Calculated elastic constant C33 and formation energy of crystals that contain carbon

The table lists the elastic constant C33 and formation energy of 17 crystals that contain carbon, calculated with PET-MAD-S 1.6 in UPET.

```
crystal	C33 (GPa)	formation energy (eV/atom)
HgCN2 (R-3m)	198.58	0.4137
Si5C (P3m1)	261.49	0.2649
Zr2RuC (P6_3/mmc)	352.75	-0.6036
VMoC2 (R3m)	301.52	0.1725
Hf2GeSnC2 (P3m1)	185.72	0.0781
ZrV3C4 (R-3m)	429.23	-0.6416
SiC (P6_3mc)	503.53	-0.3413
GeSn6C5 (R3)	232.70	0.7550
NbVCN (P3m1)	624.83	-0.8900
Ba2Cu2CS (P-6m2)	116.97	-0.2872
Tl2BC2 (I4/mmm)	146.06	1.1181
Ta3WC2 (P3m1)	474.08	-0.5556
Nb4P3C (P3m1)	302.63	-0.7701
ZrWC (P3m1)	378.94	-0.4166
HfTi3CN3 (R3m)	402.46	-1.7571
Na2TlBC2 (P-6m2)	83.32	1.0685
Zr2Hf2PC3 (R-3m)	352.33	-1.1897
```

The table shows elastic constant C33 and formation energy moving in opposite directions: where the elastic constant C33 is higher, the formation energy is mostly lower. SiC and Zr2Hf2PC3 run against this tendency. The elastic constant C33 of SiC is higher (503.53 GPa against 352.33 GPa), yet its formation energy is higher (-0.3413 eV/atom against -1.1897 eV/atom).